Listed are 10 films with (111) faces together with their surface energy and mean nearest-neighbour distance. The numbers come from calculations with MEAM, run in LAMMPS.

\begin{tabular}{lrrrr}
\hline
crystal & crystal structure & film & surface energy (J/m²) & mean nearest-neighbour distance (Å) \\
\hline
Ag(111) & fcc & 16.4 Å & 0.833 & 2.855 \\
TiPt3(111) & Cu3Au type & 11.3 Å & 2.221 & 2.775 \\
Pd(111) & fcc & 11.2 Å & 1.434 & 2.739 \\
TiPd3(111) & Cu3Au type & 4.5 Å & 2.029 & 2.733 \\
Mo(111) & bcc & 7.2 Å & 3.003 & 2.697 \\
VPt3(111) & Cu3Au type & 6.8 Å & 2.081 & 2.689 \\
Fe3Pt(111) & Cu3Au type & 10.6 Å & 2.319 & 2.581 \\
Cu3Pd(111) & Cu3Au type & 8.6 Å & 1.292 & 2.512 \\
Co(111) & fcc & 12.2 Å & 1.922 & 2.471 \\
NiCu2(111) & fluorite & 12.7 Å & 0.941 & 2.337 \\
\hline
\end{tabular}

Of all entries, Mo(111) has the highest surface energy (3.003 J/m²) and Ag(111) has the lowest surface energy (0.833 J/m²). Knowing the mean nearest-neighbour distance of a crystal here tells you little about its surface energy, because the two do not track each other in any clear way.